Below are the substitution energy and change in volume per atom of 13 tin-doped crystals. We calculated them with PBEsol, using VASP.

| crystal | crystal structure | defect | substitution energy (eV) | change in volume (%) |
|---|---|---|---|---|
| LaCoO3 | R-3c | Sn-doped, cell of 40 atoms | −0.9 | 4.30 |
| Al2Ga4As3P3 | Pm | Sn-doped, cell of 24 atoms | 2.2 | 3.13 |
| ScGaIn2O6 | R3 | Sn-doped, cell of 40 atoms | 1.0 | 2.40 |
| ZnGeP2 | I-42d | Sn-doped, cell of 32 atoms | 1.5 | 2.16 |
| ZrSiS | P4/nmm | Sn-doped, −2.4% biaxial strain in the (001) plane, cell of 24 atoms | 5.1 | 1.46 |
| Si7Ge | Pm | Sn-doped, cell of 32 atoms | 0.5 | 1.45 |
| TaNbP4 | Cm | Sn-doped, cell of 36 atoms | 4.2 | 1.41 |
| Al5As2P3 | R3m | Sn-doped, cell of 40 atoms | 2.3 | 1.24 |
| Mg2Ge | antifluorite | Sn-doped, cell of 48 atoms | 0.4 | 1.19 |
| Ga2In5P7 | Imm2 | Sn-doped, cell of 28 atoms | 1.1 | 1.06 |
| AlInO3 | R32 | Sn-doped, cell of 40 atoms | 1.3 | 0.85 |
| ScRuBi2O6 | R3 | Sn-doped, cell of 30 atoms | −0.3 | 0.15 |
| BiFeO3 | R3c | Sn-doped, cell of 30 atoms | 0.0 | −0.80 |

These crystals show no clear relation between change in volume per atom and substitution energy. Compare Sn-doped ZrSiS and Sn-doped Si7Ge. The change in volume per atom is nearly equal, 1.46 % against 1.45 %, but the substitution energy is not: 5.1 eV for Sn-doped ZrSiS, 0.5 eV for Sn-doped Si7Ge.